Table of maximum atomic spin moment, density of states near the Fermi level and substitution energy for point defects in crystals that contain molybdenum

The table lists the maximum atomic spin moment, density of states near the Fermi level and substitution energy of 9 point defects in crystals that contain molybdenum, calculated with PBE+D3(BJ) in GPAW.

| crystal | crystal structure | defect | max. spin moment of an atom (μB) | DOS within 0.4 eV of the Fermi level (states/eV per atom) | substitution energy (eV) |
|---|---|---|---|---|---|
| ZrMoS4 | P-6m2 | V-doped, cell of 24 atoms | 0.80 | 0.25 | 1.27 |
| VMoSe4 | P-6m2 | Cr-doped, cell of 24 atoms | 0.81 | 0.30 | 0.74 |
| NbMoS4 | P-6m2 | Ti-doped, cell of 24 atoms | 0.13 | 0.35 | -0.09 |
| VMoS4 | P-6m2 | Sc-doped, cell of 24 atoms | 0.00 | 0.36 | -0.19 |
| ZrNbMo2S8 | P3m1 | Fe-doped, cell of 36 atoms | 1.26 | 0.39 | 2.77 |
| ReWMo2S8 | Pmm2 | Fe-doped, cell of 24 atoms | 1.94 | 0.39 | 2.74 |
| TaMoSe2S2 | P-6m2 | Fe-doped, cell of 24 atoms | 1.19 | 0.46 | 1.97 |
| VMoSeS3 | P3m1 | Sb-doped, cell of 24 atoms | 0.54 | 0.50 | 1.76 |
| TiMoTe2S2 | P-6m2 | As-doped, cell of 24 atoms | 0.16 | 0.64 | 0.69 |

As a rule, a larger maximum atomic spin moment goes with a higher substitution energy, though not in every case. Compare Cr-doped VMoSe4 (maximum atomic spin moment 0.81 μB, substitution energy 0.74 eV) with Sb-doped VMoSeS3 (maximum atomic spin moment 0.54 μB, substitution energy 1.76 eV). The maximum atomic spin moment is larger for Cr-doped VMoSe4, but the substitution energy is lower, contrary to the tendency. No crystal in the table exceeds the maximum atomic spin moment of Fe-doped ReWMo2S8, which is 1.94 μB, and none falls below that of Sc-doped VMoS4, which is 0.00 μB. All defects considered are neutral. Their energies are given for atoms exchanged with the pure elements.